### Surface energy, work function and band gap of films that contain zinc

Listed here are 13 films that contain zinc together with their surface energy, work function and band gap, each obtained from an r2SCAN calculation in VASP.

| crystal | crystal structure | film | surface energy (J/m²) | work function (eV) | band gap (eV) |
|---|---|---|---|---|---|
| ZnCdPt2(110) | P4/mmm | 8.2 Å | 1.500 | 4.56 | 0.00 |
| MgZn2CdO4(010) | Amm2 | 12.0 Å | 2.579 | 5.44 | 0.00 |
| ZnAl4Ni(100) | I422 | 12.1 Å | 1.221 | 4.33 | 0.00 |
| SrZnAu5(100) | I-4m2 | 7.1 Å | 0.857 | 4.46 | 0.00 |
| Zn5Au(10-10) | P-62m | 4.1 Å | 1.039 | 4.11 | 0.00 |
| Zn2Al7(10-10) | P-31m | 4.2 Å | 1.023 | 4.38 | 0.00 |
| ZnBe6Ni(11-20) | R-3m | 9.2 Å | 1.785 | 5.07 | 0.00 |
| ZnCuTe2(11-20) | P3m1 | 6.2 Å | 0.400 | 5.47 | 0.00 |
| ZnNiS4(010) | P2_1/c | 5.7 Å | 0.309 | 5.14 | 0.00 |
| LiZn3(0001) | P6_3/mmc | 8.6 Å | 0.880 | 4.22 | 0.00 |
| Na6ZnGe2(010) | C2/m | 7.8 Å | 0.516 | 3.08 | 0.00 |
| MgZnCdO3(100) | P2_1/m | 5.5 Å | 1.926 | 4.02 | 0.00 |
| Zr6ZnSb2(10-10) | P-62m | 13.2 Å | 1.677 | 3.66 | 0.00 |

At 2.579 J/m², the surface energy of MgZn2CdO4(010) is the highest listed here. The lowest value, 0.309 J/m², is that of ZnNiS4(010). The surface energy does not follow the work function in any clear way here. MgZn2CdO4(010) and ZnCuTe2(11-20) have nearly the same work function, 5.44 eV and 5.47 eV, but clearly different surface energies, 2.579 J/m² and 0.400 J/m².